For 15 crystals of three elements we calculated the density, mean nearest-neighbour distance and formation energy with PBE+D3, using CP2K, and the results are collected in the table below. The column of mean atomic masses is derived from the formulas, not from the calculations.

\begin{tabular}{lrrrrr}
\hline
crystal & structure & density (g/cm³) & mean atomic mass (u) & mean nearest-neighbour distance (Å) & formation energy (eV/atom) \\
\hline
CdHg2Te3 & I-4m2 & 7.00 & 149 & 2.84 & -0.31 \\
HgCdTe2 & P3m1 & 6.68 & 142 & 2.84 & -0.24 \\
Sn3Se2S4 & P3m1 & 4.85 & 71 & 2.65 & -0.39 \\
In3AsP2 & Cm & 4.91 & 80 & 2.58 & -0.25 \\
In6AsP5 & P3m1 & 4.77 & 77 & 2.58 & -0.28 \\
GaIn2As3 & P3m1 & 5.32 & 87 & 2.57 & -0.26 \\
Zn4As2S & P4/mmm & 5.44 & 63 & 2.55 & -0.05 \\
Al4Sb3P & Cm & 3.86 & 63 & 2.53 & -0.23 \\
Li2ZnCl4 & spinel & 2.69 & 32 & 2.37 & -1.68 \\
CuInS2 & P3m1 & 4.71 & 61 & 2.35 & -0.51 \\
MgIn2N2 & R-3m & 6.30 & 56 & 2.26 & -0.23 \\
CuSnO2 & P4mm & 5.64 & 54 & 2.05 & -0.74 \\
GaAlN2 & P3m1 & 4.67 & 31 & 1.91 & -1.00 \\
InB6P7 & Fmm2 & 2.67 & 28 & 1.89 & 0.11 \\
InB6N7 & Fmm2 & 3.20 & 20 & 1.49 & -0.86 \\
\hline
\end{tabular}

As a rule, though not in every case, the crystals with a higher mean atomic mass are also those with a larger mean nearest-neighbour distance. A counterexample is GaIn2As3, whose mean atomic mass (87 u) is higher than that of Sn3Se2S4 (71 u) but whose mean nearest-neighbour distance (2.57 Å) is smaller than the value for Sn3Se2S4 (2.65 Å).